Using MACE-MPA-0 within MACE 0.3.16, we calculated the change in volume per atom and distance to the site's neighbours of 11 point defects in crystals that contain titanium. The results are collected in the table.

| crystal | crystal structure | defect | change in volume (%) | mean distance to neighbours (Å) |
|---|---|---|---|---|
| ZrTiO4 | P2/c | V-doped, cell of 36 atoms | -1.7 | 2.003 |
| Ti3N2 | R-3c | 25% C | 1.6 | 2.120 |
| Ti2InN | P6_3/mmc | S-doped, cell of 32 atoms | 2.6 | 2.289 |
| PbTiO3 | P4mm | 25% Ag | -3.8 | 2.431 |
| Ti2SeS | Imm2 | 12.5% Te | 1.7 | 2.656 |
| HfTiSiC | Pm | In-doped, cell of 32 atoms | 2.0 | 2.705 |
| Ti2Al5 | R-3m | 5% Si | -0.8 | 2.827 |
| Ti2AlCu | Cmmm | 25% Zr | 5.1 | 2.833 |
| BaTiO3 | Amm2 | K-doped, cell of 30 atoms | -0.8 | 2.899 |
| Ti3Ta3Cu2Ru4 | P-3m1 | 8.33% Sc | 0.6 | 2.909 |
| TiAu | P4/nmm | 25% Ag | 0.3 | 3.001 |

For the crystals listed, the change in volume per atom shows no evident dependence on the distance to the site's neighbours. The distance to the site's neighbours of Ti2Al5 with 5% Si (2.827 Å) is close to that of Ti2AlCu with 25% Zr (2.833 Å), whereas their change in volume per atom values, -0.8 % and 5.1 %, are distinctly different.